**Distance to the site's neighbours, change in volume per atom and substitution energy of point defects in crystals that contain antimony**

Here we list distance to the site's neighbours, change in volume per atom and substitution energy for 19 point defects in crystals that contain antimony. The calculations used MACE-MPA-0 and were run in MACE.

| crystal | crystal structure | defect | mean distance to neighbours (Å) | change in volume (%) | substitution energy (eV) |
|---|---|---|---|---|---|
| InSb | zinc blende | Pd-doped, cell of 32 atoms | 2.5912 | −2.2 | 0.0 |
| AlGa4Sb5 | Cm | Si-doped, cell of 30 atoms | 2.4335 | −2.0 | 0.7 |
| AlIn5Sb6 | Cm | Zn-doped, cell of 24 atoms | 2.6935 | −1.8 | 0.0 |
| AlIn4Sb5 | Cm | Si-doped, cell of 30 atoms | 2.6405 | −1.5 | 1.0 |
| Ag3SbS3 | R3c | Si-doped, cell of 28 atoms | 2.1865 | −1.1 | 0.1 |
| ThSbTe | P4/nmm | Y-doped, cell of 24 atoms | 3.2750 | −0.4 | −0.2 |
| Ga2SbAs | P-4m2 | Zn-doped, cell of 32 atoms | 2.5580 | −0.3 | 0.1 |
| Th2SbN2 | I4/mmm | In-doped, −2% biaxial strain in the (001) plane, cell of 25 atoms | 3.8322 | −0.3 | 0.8 |
| Ga2In2SbAs3 | R3m | Si-doped, cell of 32 atoms | 2.5103 | −0.1 | 1.1 |
| NbCoSb | half-Heusler | Sn-doped, cell of 24 atoms | 2.6193 | 0.2 | −0.2 |
| AlGaSbP | R3m | O-doped, cell of 28 atoms | 2.6371 | 0.2 | −1.7 |
| Sr2ZnSb2 | Ibam | Te-doped, cell of 30 atoms | 2.9465 | 0.3 | −0.7 |
| Ba2ZnSb2 | Ibam | Au-doped, cell of 30 atoms | 2.8910 | 0.4 | 0.1 |
| Al3Ga3SbAs5 | P3m1 | Zn-doped, cell of 48 atoms | 2.5048 | 0.6 | 0.8 |
| KAg2SbS4 | I-42m | Cd-doped, cell of 32 atoms | 2.6201 | 1.0 | −0.6 |
| AlGa3Sb4 | Pm | In-doped, cell of 32 atoms | 2.8265 | 1.2 | 0.2 |
| AlInSbN | R3m | O-doped, cell of 28 atoms | 1.7773 | 1.3 | −2.9 |
| In2SbP | R3m | Pb-doped, cell of 28 atoms | 2.9305 | 1.6 | 0.6 |
| Al2Ga3InSb6 | P31m | Pb-doped, cell of 36 atoms | 2.9374 | 1.7 | 0.8 |

In this table, the distance to the site's neighbours says little about the change in volume per atom. The largest distance to the site's neighbours belongs to In-doped Th2SbN2 (3.8322 Å). The smallest distance to the site's neighbours belongs to O-doped AlInSbN (1.7773 Å). Pd-doped InSb and O-doped AlGaSbP are close in distance to the site's neighbours, with 2.5912 Å and 2.6371 Å. Still, their values of change in volume per atom are far apart, −2.2 % and 0.2 %.